### Crystals of four elements, heat capacity at 300 K and refractive index

I calculated the heat capacity at 300 K and refractive index of 6 crystals of four elements with PBEsol in VASP, and the table below lists the results.

```
crystal	structure	isobaric heat capacity at 300 K (J/(K·mol of atoms))	long-wavelength refractive index
BaSr3Br2N2	Pm	24.09	2.301
Na3ScIn2S6	C2/m	23.78	2.492
K4Li4SeS3	I4mm	23.48	1.961
LuYV2O8	I-4m2	18.67	2.100
YScSi2O7	C2	17.04	1.860
ZnCdC2O6	R-3	16.20	1.857
```

Na3ScIn2S6 has the highest refractive index in the table (2.492), and ZnCdC2O6 has the lowest refractive index (1.857). The heat capacity at 300 K and the refractive index tend to rise together in this table, although a few rows break the pattern. Compare BaSr3Br2N2 and Na3ScIn2S6. The heat capacity at 300 K of BaSr3Br2N2 is higher (24.09 J/(K·mol of atoms) against 23.78 J/(K·mol of atoms)), and still its refractive index is lower (2.301 against 2.492). Similar heat capacity at 300 K, different refractive index: Na3ScIn2S6 has 23.78 J/(K·mol of atoms) and 2.492, K4Li4SeS3 has 23.48 J/(K·mol of atoms) and 1.961.